The following 9 crystals that contain oxygen were calculated with PBEsol in VASP, and the table gives their electronic permittivity, mean nearest-neighbour distance and static permittivity. Not all of these crystals are known to be obtainable, and calculations of this kind cannot settle this. Some exist only on paper.

```
crystal	electronic relative permittivity	mean nearest-neighbour distance (Å)	static relative permittivity
Sr2ZnMoO6 (I4/m)	5.3	2.061	34.73
LiGaO2 (Pna2_1)	3.3	1.879	6.97
NaTa3O8 (Pmmn)	3.9	1.904	12.85
MgZnO2 (Pc)	3.7	1.967	7.53
CaPbO2 (P-6m2)	6.5	2.451	34.69
Sr2ScNbO6 (Fm-3m)	5.0	2.157	235.21
Sr2ZrGeO6 (Fm-3m)	4.4	2.093	31.77
ZrHfO4 (P2_1)	5.1	2.075	18.92
BaHgO2 (R-3m)	3.7	2.149	8.40
```

At the upper end of the mean nearest-neighbour distance range is CaPbO2 with 2.451 Å. At the lower end is LiGaO2 with 1.879 Å. Crystals with a higher static permittivity tend to have a larger mean nearest-neighbour distance as well, though not in every case. The tendency does not hold for Sr2ZnMoO6 compared with BaHgO2. With a higher static permittivity (34.73, against 8.40 for BaHgO2), Sr2ZnMoO6 has a smaller mean nearest-neighbour distance, 2.061 Å against 2.149 Å.